**Films that contain gold: surface energy, density of states near the Fermi level and work function**

For this exercise I calculated the surface energy, density of states near the Fermi level and work function of 20 films that contain gold with PBE, running VASP 6.6.1, and collected the results in the table below.

```
crystal            crystal structure    film  surface energy (J/m²)  DOS within 0.2 eV of the Fermi level (states/eV per atom)  work function (eV)
AuRhPb4(100)                    I422  10.7 Å                   0.35                                                      0.580               3.768
Au2PbP2(110)                    Cmcm   6.4 Å                   0.35                                                      0.377               4.580
Ba2AuPtAs2(11-20)              P-6m2   4.5 Å                   0.56                                                      0.450               3.261
Ga2Au(111)              antifluorite   7.2 Å                   0.57                                                      0.411               4.059
Li2Au3Sn(010)                   C2/m   4.2 Å                   0.62                                                      0.348               3.673
ZnAu(110)                  CsCl type   9.0 Å                   0.69                                                      0.252               4.686
CuAu4(001)                      C2/m   5.8 Å                   0.72                                                      0.299               5.066
GaAu(001)                       Pnma  12.9 Å                   0.77                                                      0.335               4.272
MgAu(110)                  CsCl type   9.3 Å                   0.81                                                      0.345               4.106
YAu(110)                   CsCl type  12.7 Å                   0.94                                                      0.731               3.305
CrAu4(110)                      I4/m  13.8 Å                   1.00                                                      0.467               4.919
NiAu(10-10)                     R-3m   4.9 Å                   1.02                                                      1.390               5.168
LuAu(110)                  CsCl type  20.0 Å                   1.04                                                      0.574               3.600
MgAlAu2(10-10)              P6_3/mmc   3.8 Å                   1.16                                                      0.390               4.164
LuAuSn(110)             half-Heusler   7.1 Å                   1.18                                                      0.954               4.202
YAuSn(10-10)                  P6_3mc  12.2 Å                   1.21                                                      0.476               4.491
CoAu(110)                     P4/mmm   7.8 Å                   1.29                                                      1.414               4.865
Zr2Au(100)                    I4/mmm   9.9 Å                   1.72                                                      1.007               3.441
TiCoAuMo(110)                   P4mm   9.0 Å                   1.76                                                      1.216               4.532
Hf4CuAu(100)                    C2/m  11.4 Å                   2.65                                                      1.605               3.996
```

On the whole, surface energy rises with density of states near the Fermi level in this table, though not in every case. Among the exceptions I count AuRhPb4(100) and MgAu(110). Here the crystal with the higher density of states near the Fermi level, AuRhPb4(100) (0.580 states/eV per atom against 0.345 states/eV per atom), has the lower surface energy (0.35 J/m² against 0.81 J/m²).